## Table of maximum gap near the Fermi level and change in volume per atom: tungsten-doped crystals that contain oxygen

Listed below are 13 tungsten-doped crystals that contain oxygen together with their maximum gap near the Fermi level and change in volume per atom. The values come from r2SCAN calculations performed in VASP.

```
crystal    crystal structure                     defect  max. gap near the Fermi level (eV)  change in volume (%)
TiO2                    Pnma  W-doped, cell of 24 atoms                                2.47                   1.5
NbInO4                  P2/c  W-doped, cell of 24 atoms                                3.16                  −0.1
ZrSiO4              I4_1/amd  W-doped, cell of 48 atoms                                2.80                  −0.5
TaNbO5                  P2/m  W-doped, cell of 28 atoms                                2.18                  −0.5
SrTiO3                I4/mcm  W-doped, cell of 40 atoms                                1.96                   1.0
Ba2TaBiO6                R-3  W-doped, cell of 40 atoms                                1.82                  −0.3
YVO4                I4_1/amd  W-doped, cell of 36 atoms                                3.38                   1.5
KNbO3                    R3m  W-doped, cell of 35 atoms                                1.95                  −2.3
LiIO3                   P6_3  W-doped, cell of 30 atoms                                3.65                  −1.7
In2O3                   R-3c  W-doped, cell of 30 atoms                                1.23                   2.3
LuYTa2O8                  C2  W-doped, cell of 24 atoms                                2.97                   0.0
Na2MoO4               spinel  W-doped, cell of 28 atoms                                4.84                   0.3
LiNbO2              P6_3/mmc  W-doped, cell of 32 atoms                                1.66                  −0.4
```

In this set of crystals, the maximum gap near the Fermi level shows no clear dependence on the change in volume per atom.